**Calculated volume per atom and band gap for crystals of space group R3m that contain sulfur**

The table lists the volume per atom and band gap of 14 crystals of space group R3m that contain sulfur, all calculated with PBEsol in Quantum ESPRESSO 7.5.

| crystal | volume per atom (Å³) | band gap (eV) |
|---|---|---|
| MgZnS2 | 20.8 | 2.36 |
| CdGe3S4 | 19.6 | 0.00 |
| ZnCd7Te4S4 | 28.6 | 0.00 |
| In4CdAs4S | 27.6 | 0.00 |
| CdHgSeS | 26.8 | 0.00 |
| Mg5TeS4 | 24.4 | 1.08 |
| Co3Ge2SeS | 13.7 | 0.00 |
| Hg5SeS4 | 26.1 | 0.00 |
| Cd5Te2SeS2 | 29.1 | 0.00 |
| ZnCuTeS | 21.5 | 0.00 |
| Mg2Cd2HgS5 | 24.0 | 0.83 |
| ScInSeS | 22.9 | 0.00 |
| Ge5Te2Se2S | 23.0 | 0.24 |
| Zn5Te2S3 | 22.5 | 0.15 |

Knowing the band gap here tells you little about the volume per atom. The 3 crystals that contain germanium have a mean volume per atom of 18.8 Å³. For the others it is 24.9 Å³.